# Worked example with crystals of space group Cmmm and their density, density of states near the Fermi level and mean nearest-neighbour distance

Each row of the table below is one of 9 crystals of space group Cmmm. The columns give the density, density of states near the Fermi level and mean nearest-neighbour distance, which we calculated with AM05 in SIESTA.

| crystal | density (g/cm³) | DOS within 0.2 eV of the Fermi level (states/eV per atom) | mean nearest-neighbour distance (Å) |
|---|---|---|---|
| CuPt3 | 19.1 | 0.81 | 2.701 |
| AgW | 15.0 | 0.71 | 2.667 |
| TaAg | 14.1 | 0.64 | 2.724 |
| VSnO4 | 5.8 | 0.39 | 1.948 |
| Ti4CN3 | 5.4 | 0.35 | 2.109 |
| BaCd2S3 | 4.7 | 0.09 | 2.635 |
| SrCd2S3 | 4.4 | 0.13 | 2.617 |
| CaCd2S3 | 4.2 | 0.17 | 2.595 |
| V2O5 | 3.8 | 0.18 | 1.806 |

Looking down the mean nearest-neighbour distance column, we found the largest value for TaAg (2.724 Å) and the smallest for V2O5 (1.806 Å). As a rule, a higher density went along with a larger mean nearest-neighbour distance in this table. The rule was a tendency, and it had exceptions. The trend did not hold for every pair. VSnO4 had the higher density (5.8 g/cm³ against 4.4 g/cm³), yet its mean nearest-neighbour distance (1.948 Å) was smaller than that of SrCd2S3 (2.617 Å). We then looked at a series in which one element moved down its group while the rest stayed the same: CaCd2S3 2.595 Å, SrCd2S3 2.617 Å, BaCd2S3 2.635 Å. Here the mean nearest-neighbour distance rose each time.